## Comparison of crystals of space group Pmmm that contain gallium by volume per atom, lattice parameter c and formation energy

The table lists the volume per atom, lattice parameter c and formation energy of 8 crystals of space group Pmmm that contain gallium, calculated with LDA in GPAW.

| crystal | volume per atom (Å³) | c (Å) | formation energy (eV/atom) |
|---|---|---|---|
| SrHfGa10Co2 | 16.1 | 8.232 | -0.380 |
| SrHfGa10Fe2 | 16.2 | 8.216 | -0.329 |
| YScGa10Co2 | 15.6 | 8.154 | -0.539 |
| SrHfMn2Ga10 | 16.5 | 8.298 | -0.239 |
| YScGa10Pt2 | 17.1 | 8.499 | -0.601 |
| TiNbGa2 | 15.1 | 5.543 | -0.429 |
| YScGa10Ni2 | 15.8 | 8.220 | -0.525 |
| Ga4CuRu | 14.9 | 6.566 | -0.151 |

Crystals with a larger lattice parameter c tend to have a larger volume per atom as well. SrHfGa10Co2 is an exception: its lattice parameter c is larger than that of SrHfGa10Fe2 (8.232 Å against 8.216 Å), yet its volume per atom is smaller (16.1 Å³ against 16.2 Å³). The smallest lattice parameter c, 5.543 Å, belongs to TiNbGa2, and the largest, 8.499 Å, to YScGa10Pt2. Splitting the table into the 3 crystals that contain yttrium and the rest gives a mean lattice parameter c of 8.291 Å for the first group and 7.371 Å for the second.